For 12 crystals that contain chromium, the densities of states near the Fermi level were calculated with PBEsol, using FLEUR MaX-R8.1. The results are given in the table below. The geometries used here come from a relaxation carried out beforehand with PBE. The column of mean atomic mass requires no calculation, as it is determined by the formula.

\begin{tabular}{lrrr}
\hline
crystal & structure & DOS within 0.2 eV of the Fermi level (states/eV per atom) & mean atomic mass (u) \\
\hline
NbCr3N4 & P4/mmm & 0.66 & 38.1 \\
CrF2 & P4\_2/mnm & 0.52 & 30.0 \\
CrMoC2 & P4/mmm & 0.59 & 43.0 \\
ZrCrN2 & P-6m2 & 0.52 & 42.8 \\
MnCrP2 & P-3m1 & 0.62 & 42.2 \\
Cr3Ge & Pm-3n & 0.78 & 57.2 \\
CrMoN2 & Pmm2 & 0.64 & 44.0 \\
Hf4Cr2BN & P-3m1 & 0.87 & 105.3 \\
TaCr & Cmmm & 0.87 & 116.5 \\
CrWSb2 & P-6m2 & 0.67 & 119.8 \\
Cr2CN & P-6m2 & 0.49 & 32.5 \\
CrWN & P4/nmm & 0.53 & 83.3 \\
\hline
\end{tabular}

Although the density of states near the Fermi level of NbCr3N4 (0.66 states/eV per atom) is close to that of CrWSb2 (0.67 states/eV per atom), their mean atomic mass differs clearly: 38.1 u against 119.8 u. On the whole, a higher density of states near the Fermi level goes together with a higher mean atomic mass in this table. One exception concerns NbCr3N4 and CrWN. The density of states near the Fermi level is higher for NbCr3N4 (0.66 states/eV per atom) than for CrWN (0.53 states/eV per atom), while the mean atomic mass of NbCr3N4, at 38.1 u, is lower than that of CrWN, at 83.3 u.